# Computed maximum zone-centre phonon frequency without LO shift, elastic constant C44 and elastic constant C13 for a set of crystals of space group R3m

This data set lists the maximum zone-centre phonon frequency without LO shift, elastic constant C44 and elastic constant C13 of 9 crystals of space group R3m, all calculated with PET-MAD-S 1.6+D3(BJ) in UPET.

```
crystal,"max. phonon at Γ, no LO shift (cm⁻¹)",C44 (GPa),C13 (GPa)
TiSiC2,799.3,66,92.6
VAlC2,808.4,57,107.9
In7Sb4P3,320.2,20,31.9
Zn2BeHg2Te5,468.0,18,30.1
CdHg4S5,287.7,10,45.4
Zn2PI,366.8,10,11.0
Al2TeSe,439.5,9,8.8
AgBiPCl,295.0,4,45.1
CdHgPCl,291.2,4,13.2
```

- Among the crystals listed, the highest maximum zone-centre phonon frequency without LO shift belongs to VAlC2 (808.4 cm⁻¹) and the lowest maximum zone-centre phonon frequency without LO shift to CdHg4S5 (287.7 cm⁻¹).
- As a rule, though not without exceptions, the crystals whose maximum zone-centre phonon frequency without LO shift is higher are also those whose elastic constant C44 is higher.
- One departure from this trend is Al2TeSe: its maximum zone-centre phonon frequency without LO shift of 439.5 cm⁻¹ is higher than that of In7Sb4P3 (320.2 cm⁻¹), yet its elastic constant C44, 9 GPa, is lower than the 20 GPa of In7Sb4P3.
- In addition, the data set shows AgBiPCl with a higher maximum zone-centre phonon frequency without LO shift than CdHg4S5 (295.0 cm⁻¹ and 287.7 cm⁻¹, respectively), and AgBiPCl still ends up with a lower elastic constant C44, 4 GPa as opposed to 10 GPa.
- For the 4 crystals that contain phosphorus, the mean maximum zone-centre phonon frequency without LO shift comes to 318.3 cm⁻¹, against 560.6 cm⁻¹ for the other entries.